# Table of density of states near the Fermi level, maximum atomic spin moment and surface energy for films with (110) faces

Listed below are the calculated density of states near the Fermi level, maximum atomic spin moment and surface energy of 15 films with (110) faces. The calculations were done with PBE in VASP.

```
crystal         crystal structure    film  DOS within 0.2 eV of the Fermi level (states/eV per atom)  max. spin moment of an atom (μB)  surface energy (J/m²)
MnO(110)                rock salt   4.7 Å                                                      0.600                             4.298                  1.104
Al3CoNiPt(110)               C2/m   4.9 Å                                                      0.523                             0.000                  1.610
MnNi(110)                  P4/mmm  10.4 Å                                                      0.584                             3.741                  1.696
NiPd(110)                  P4/mmm   7.7 Å                                                      1.729                             0.909                  1.699
ScTaCo2(110)               P4/mmm   6.5 Å                                                      0.780                             0.574                  1.709
MnCo2Pd(110)                 P4mm   5.8 Å                                                      0.992                             3.961                  1.843
Fe2NiRu(110)               P4/mmm   8.4 Å                                                      1.455                             2.920                  2.000
NiPt(110)                  P4/mmm  15.4 Å                                                      1.530                             0.801                  2.022
Al5CoNi4(110)                P4/m   4.6 Å                                                      0.647                             0.187                  2.075
AlFe3(110)                  Fm-3m   8.1 Å                                                      1.010                             2.485                  2.143
FeNi(110)                  P4/mmm  10.7 Å                                                      0.862                             2.939                  2.362
Fe2CoNiB2(110)               Fmm2   5.4 Å                                                      0.787                             2.778                  2.399
Co(110)                       fcc   8.7 Å                                                      1.162                             1.835                  2.439
Fe(110)                       bcc  10.0 Å                                                      1.168                             2.588                  2.460
MnFe2Co(110)                 P4mm   6.0 Å                                                      1.383                             3.295                  2.512
```

At the two ends of the range in maximum atomic spin moment are MnO(110), with 4.298 μB, and Al3CoNiPt(110), with 0.000 μB. Knowing the maximum atomic spin moment of a crystal in this set tells one little about its density of states near the Fermi level. The maximum atomic spin moment hardly distinguishes Fe2NiRu(110) (2.920 μB) from FeNi(110) (2.939 μB), but the density of states near the Fermi level does: 1.455 states/eV per atom against 0.862 states/eV per atom. Averaged over the 4 crystals that contain manganese, the maximum atomic spin moment is 3.824 μB. For the others, the mean is 1.638 μB.